The following table gathers 10 films that contain zirconium, together with their mean nearest-neighbour distance and surface energy as calculated at the PET-MAD-S 1.6+D3(BJ) level in UPET.

```
crystal            crystal structure    film  mean nearest-neighbour distance (Å)  surface energy (J/m²)
ZrTiPt2Si2(100)               Pmn2_1   5.8 Å                                 2.48                    2.7
Zr2AuIrSn2(11-20)                R3m   4.5 Å                                 2.64                    1.8
ZrHfO4(010)                   P2_1/m   6.9 Å                                 1.99                    1.7
ZrO2(100)                     Pca2_1   5.3 Å                                 2.01                    1.6
Sr2ZrTiO6(100)                  I4/m   5.6 Å                                 2.01                    1.3
ZrTiO4(100)                    I-4m2   7.8 Å                                 1.91                    1.0
ZrS2(001)                     P2_1/c   6.2 Å                                 2.43                    0.8
ZrGeTe4(110)                  Cmc2_1  11.6 Å                                 2.73                    0.8
Li2ZrF6(10-10)                 P-31m  17.2 Å                                 1.96                    0.5
ZrHfSe4(010)                  P2_1/m   4.0 Å                                 2.56                    0.5
```

A plot of the mean nearest-neighbour distance against the surface energy would show the points scattered without a clear trend. The mean nearest-neighbour distance is largest for ZrGeTe4(110), at 2.73 Å, and smallest for ZrTiO4(100), at 1.91 Å.